The volume per atom and band gap shown here for 11 crystals of two elements come from PBEsol+D3(BJ) calculations run in GPAW. No calculation is needed for the mean atomic mass, since the formula fixes it.

```
crystal,structure,volume per atom (Å³),band gap (eV),mean atomic mass (u)
SiO2,P3_221,12.39,5.7,20.03
Na2O,antifluorite,13.39,2.2,20.66
BP,NiAs type,9.86,0.0,20.89
GeO2,P3_121,13.18,3.2,34.88
Al2Cu,antifluorite,15.21,0.0,39.17
CuCl2,fluorite,17.84,0.0,44.82
BaN2,I4/mmm,17.47,0.0,55.11
CdO,rock salt,12.58,0.0,64.20
SnC,P3m1,15.57,1.0,65.36
SrTe,rock salt,34.46,1.5,107.61
LaHg3,Cu3Au type,24.42,0.0,185.17
```

There is a general tendency here: the volume per atom is mostly larger where the mean atomic mass is higher. CdO and Al2Cu go against the trend. With 64.20 u against 39.17 u, CdO has the higher mean atomic mass, yet its volume per atom of 12.58 Å³ is smaller than the 15.21 Å³ of Al2Cu.

The same happens with SnC and CuCl2: SnC has the higher mean atomic mass, 65.36 u versus 44.82 u, while its volume per atom is smaller, 15.57 Å³ versus 17.84 Å³. The largest volume per atom in the table belongs to SrTe, at 34.46 Å³, and the smallest volume per atom belongs to BP, at 9.86 Å³. The mean volume per atom is 12.88 Å³ across the 4 crystals that contain oxygen, compared with 19.26 Å³ across the others.